A survey of maximum atomic spin moment, volume per atom and formation energy in crystals that contain cadmium

For 11 crystals that contain cadmium, we collect here the maximum atomic spin moment, volume per atom and formation energy as calculated with PBEsol using Quantum ESPRESSO. Calculations of this kind do not tell us whether all of these crystals can actually be made, and some of them exist only on paper.

\begin{tabular}{lrrrr}
\hline
crystal & structure & max. spin moment of an atom (μB) & volume per atom (Å³) & formation energy (eV/atom) \\
\hline
Cd5CuO6 & P31m & 0.570 & 15.202 & -0.8646 \\
VCdSeO2 & P4/mmm & 0.598 & 14.524 & -1.3481 \\
CdCoSe2 & Cm & 1.858 & 23.154 & -0.1522 \\
Sr2CdFeO4 & I4/mmm & 2.571 & 14.118 & -1.9455 \\
Cr2CdS4 & spinel & 2.681 & 18.716 & -0.7165 \\
MgCr4CdSe8 & F-43m & 2.823 & 21.550 & -0.5930 \\
Mn2CdSnO6 & P-3m1 & 2.877 & 11.774 & -1.4754 \\
Mn2CdSiO6 & P-3m1 & 2.977 & 10.844 & -1.5150 \\
Mn4ZnCdO8 & F222 & 3.049 & 11.211 & -1.5931 \\
CdFeTeS & Pmmm & 3.091 & 20.671 & 0.0318 \\
MnCdSe2 & R3m & 4.175 & 26.258 & -0.3879 \\
\hline
\end{tabular}

For these crystals, the formation energy and the maximum atomic spin moment appear to vary independently of each other. At one end of the range sits MnCdSe2, with a maximum atomic spin moment of 4.175 μB. At the other end is Cd5CuO6, with 0.570 μB. Taken as a group, the 4 crystals that contain manganese show a mean maximum atomic spin moment of 3.269 μB. For the remaining crystals the mean is 2.027 μB.